For 9 crystals that contain oxygen, the minimum direct gaps were calculated with G0W0@PBE in VASP and collected in the table below. The geometries used here came from an earlier relaxation with PBE. The mean atomic mass was not a calculated result. It followed directly from the chemical formula.

```
crystal    structure  minimum direct gap (eV)  mean atomic mass (u)
TiO2            Pa-3                      2.8                  26.6
HfTiPb2O6        R3m                      4.0                  73.7
BaCaYTaO6      F-43m                      4.9                  54.3
LaAlO3          Imma                      5.4                  42.8
MgO         wurtzite                      5.6                  20.2
YScAl2O6       P-3m1                      5.9                  28.4
AlGaO3           R32                      6.0                  28.9
CaCO3           Ama2                      7.9                  20.0
AlBO3           R-3c                      8.6                  17.2
```

No crystal in the table exceeded AlBO3 in minimum direct gap, which came to 8.6 eV, and none fell below TiO2, at 2.8 eV. A larger minimum direct gap mostly went together with a lower mean atomic mass. Compared with TiO2, LaAlO3 had a larger minimum direct gap, 5.4 eV against 2.8 eV, but a higher mean atomic mass, 42.8 u against 26.6 u, contrary to the tendency. Calculations of this kind did not show whether all of these crystals can be made, and some of them exist only on paper.